Properties of point defects in crystals that contain titanium: maximum shift of a host atom and outward shift of the neighbours

This table collects calculated maximum shift of a host atom and outward shift of the neighbours for 8 point defects in crystals that contain titanium. All values come from CHGNet 0.3.0 calculations carried out in the chgnet package.

```
crystal     crystal structure                                              defect  max. shift of a host atom (Å)  mean outward shift of neighbours (Å)
TiAsCl                      –                 Cl vacancy, sheet, cell of 35 atoms                           0.54                                  0.39
TiVO4                    Cmmm  O vacancy (next to 2 Ti and 1 V), cell of 23 atoms                           0.24                                  0.22
HfTiO4                  I-4m2                        Ti vacancy, cell of 29 atoms                           0.39                                  0.19
Ba2SrTi3O9               Pmm2          Ti vacancy (site 2 of 2), cell of 29 atoms                           0.25                                  0.16
TiMnO3                    R3c                 Mn-on-Ti antisite, cell of 40 atoms                           0.15                                  0.15
ZrHfTi2N2                Cmmm                        Hf vacancy, cell of 23 atoms                           0.09                                  0.09
Zr2HfTiSi4                 Pm                 Zr-on-Ti antisite, cell of 32 atoms                           0.07                                  0.05
Ti2MnNiO6                  R3                 Ti-on-Mn antisite, cell of 40 atoms                           0.19                                 -0.15
```

Of the crystals listed, the Cl vacancy in TiAsCl has the largest outward shift of the neighbours, at 0.39 Å, and the Ti-on-Mn antisite in Ti2MnNiO6 the smallest, at -0.15 Å. There is a general tendency for the outward shift of the neighbours to be larger in crystals with a larger maximum shift of a host atom. The tendency does not hold for the Ti-on-Mn antisite in Ti2MnNiO6 and the Hf vacancy in ZrHfTi2N2. With a maximum shift of a host atom of 0.19 Å, the Ti-on-Mn antisite in Ti2MnNiO6 exceeds the Hf vacancy in ZrHfTi2N2 (0.09 Å), while its outward shift of the neighbours of -0.15 Å is smaller than the 0.09 Å of the Hf vacancy in ZrHfTi2N2.